**Band gap, density and volume per atom of crystals that contain potassium from calculation**

Using GPAW with r2SCAN, the band gap, density and volume per atom were calculated for 8 crystals that contain potassium, and the table below presents them side by side. The mean atomic mass given in the table is not a result of the calculations but follows directly from the chemical formula.

```
crystal             band gap (eV)  density (g/cm³)  volume per atom (Å³)  mean atomic mass (u)
KBi2 (cubic Laves)            0.0              7.0                 36.18                 152.4
KSb2 (cubic Laves)            0.0              4.9                 32.13                  94.2
KSe3Br (R3m)                  1.2              3.4                 35.28                  71.2
Cs3KNa4Se4 (P-43m)            2.0              3.1                 38.33                  70.5
KZn9Co2 (P6/mmm)              0.0              5.9                 17.34                  62.1
KLiSe (P4/nmm)                3.2              2.8                 24.33                  41.7
K2PdF4 (P4/mmm)               1.7              3.4                 18.33                  37.2
KLaTi2O6 (P4/mmm)             2.3              5.1                 11.98                  37.0
```

The 3 crystals that contain selenium have a mean band gap of 2.1 eV, compared with 0.8 eV for the remaining ones. A general trend links the two properties, in that a larger band gap usually comes with a lower mean atomic mass. Compare KSe3Br with KZn9Co2: KSe3Br has the larger band gap, 1.2 eV against 0.0 eV, while its mean atomic mass of 71.2 u is higher than the 62.1 u of KZn9Co2.